Calculated volume per atom and formation energy of crystals that contain nickel

The table lists the volume per atom and formation energy of 12 crystals that contain nickel, as calculated with SevenNet-0 in SevenNet. The mean atomic mass is not a calculated result. It follows directly from the chemical formula.

| crystal | structure | mean atomic mass (u) | volume per atom (Å³) | formation energy (eV/atom) |
|---|---|---|---|---|
| CoNiSi | half-Heusler | 48.6 | 12.6 | -0.11 |
| NiRu3Si8 | Pm-3m | 48.9 | 14.8 | -0.38 |
| Ni4N | Pm-3m | 49.8 | 10.2 | 0.08 |
| NiPdSi2 | P2_1/m | 55.3 | 13.7 | -0.53 |
| Fe2Co3Ni | Cm | 57.9 | 10.9 | -0.01 |
| FeNi3 | C2/m | 58.0 | 10.9 | -0.04 |
| Al4Ni3Pt | Cmmm | 59.9 | 12.7 | -0.74 |
| Co3Ni3Ru | R3m | 64.8 | 11.4 | 0.09 |
| Sc2Ni2Sn | P4/mbm | 65.2 | 17.2 | -0.65 |
| Fe6Co2Ni3Pt | Pm | 68.7 | 11.8 | -0.06 |
| Fe2CoNiPt3Rh | Pm | 114.7 | 13.4 | -0.10 |
| Hf4Ni4SiPb3 | P-43m | 133.2 | 19.0 | -0.39 |

Where the formation energy is higher, the volume per atom is usually smaller. One exception is given by NiRu3Si8 and Al4Ni3Pt, with values of formation energy of -0.38 eV/atom and -0.74 eV/atom and values of volume per atom of 14.8 Å³ and 12.7 Å³. Here the crystal with the higher formation energy, NiRu3Si8, has the larger volume per atom.

Averaged over the 5 crystals that contain cobalt, the formation energy is -0.04 eV/atom. The remaining crystals average -0.38 eV/atom. Co3Ni3Ru shows the highest formation energy of the table and Al4Ni3Pt the lowest.